Here are 7 phosphorus-doped crystals with their substitution energy and change in volume per atom. Every value comes from a MACE-MPA-0 calculation in MACE.

| crystal | crystal structure | defect | substitution energy (eV) | change in volume (%) |
|---|---|---|---|---|
| Cd5Te4Se | Cm | P-doped, cell of 30 atoms | 0.86 | -2.329 |
| TiSi4C5 | Cm | P-doped, cell of 30 atoms | 0.49 | -1.088 |
| SrAl2InAs | P3m1 | P-doped, cell of 30 atoms | 0.00 | -0.898 |
| ZrAs | P6_3/mmc | P-doped, cell of 32 atoms | -0.63 | -0.626 |
| ZnS | R3m | P-doped, −1% biaxial strain in the (111) plane, cell of 32 atoms | 1.62 | 0.129 |
| MgZn3O4 | Pm-3m | P-doped, cell of 32 atoms | 5.43 | 4.364 |
| Si3C | P3m1 | P-doped, cell of 36 atoms | -0.69 | 4.637 |

There is no clear pattern between substitution energy and change in volume per atom across these crystals. P-doped Si3C has the largest change in volume per atom in the table, 4.637 %, while P-doped Cd5Te4Se has the smallest, -2.329 %.

The defect energies are for neutral defects, with atoms exchanged with the pure elements.